### Density of states near the Fermi level, mean nearest-neighbour distance and work function across a set of films with (110) faces

For 19 films with (110) faces, the density of states near the Fermi level, mean nearest-neighbour distance and work function were calculated with PBEsol using VASP 6.6.1, and the results are collected in the following table.

\begin{tabular}{lrrrrr}
\hline
crystal & crystal structure & film & DOS within 0.2 eV of the Fermi level (states/eV per atom) & mean nearest-neighbour distance (Å) & work function (eV) \\
\hline
Ti2NbN3(110) & I4/mmm & 6.4 Å & 0.47 & 2.045 & 2.962 \\
Ni(110) & fcc & 11.0 Å & 1.81 & 2.394 & 4.631 \\
SrCaN(110) & P2/m & 12.6 Å & 0.37 & 2.399 & 2.235 \\
InFeCo2(110) & Heusler & 4.2 Å & 1.26 & 2.401 & 4.611 \\
ZnCoRuGe(110) & F-43m & 8.2 Å & 0.92 & 2.471 & 4.847 \\
RuSi(110) & CsCl type & 12.4 Å & 0.28 & 2.473 & 5.006 \\
Al4CoRh2Ru(110) & P4mm & 10.4 Å & 0.55 & 2.494 & 4.875 \\
La2Ni3(110) & Cmce & 8.8 Å & 0.99 & 2.494 & 3.000 \\
Mn2AlCu(110) & Pmmm & 4.3 Å & 0.91 & 2.512 & 4.662 \\
TiAlCuIr(110) & – & 8 Å, Ti at the surface & 0.62 & 2.528 & 4.251 \\
AlPt2Si(110) & – & 9 Å, Si at the surface & 0.41 & 2.574 & 4.983 \\
TiAlPd2(110) & – & 9 Å, Ti at the surface & 0.74 & 2.596 & 4.136 \\
AlPt(110) & CsCl type & 4.3 Å & 0.54 & 2.599 & 5.026 \\
Al3Rh(110) & P4/mmm & 10.1 Å & 0.58 & 2.602 & 4.572 \\
LiSc2Pt(110) & Heusler & 6.9 Å & 1.20 & 2.769 & 3.536 \\
LiBi(110) & P4/mmm & 4.7 Å & 0.41 & 2.920 & 3.517 \\
MgSc6Al3Cd2(110) & – & 7 Å, Cd at the surface & 1.03 & 2.949 & 3.955 \\
In(110) & – & 13 Å, In at the surface & 0.57 & 3.181 & 3.890 \\
SrLaCd2(110) & – & 11 Å, La at the surface & 0.86 & 3.290 & 3.163 \\
\hline
\end{tabular}

The work function ranges from 2.235 eV for SrCaN(110) to 5.026 eV for AlPt(110). No clear relation between the mean nearest-neighbour distance and the work function is apparent in this table. Taking the 3 crystals that contain ruthenium as one group, their mean work function comes to 4.909 eV, against 3.946 eV for all other crystals in the table. The mean nearest-neighbour distance is nearly identical for La2Ni3(110) and Mn2AlCu(110), at 2.494 Å and 2.512 Å, but their work function differs markedly, being 3.000 eV and 4.662 eV respectively.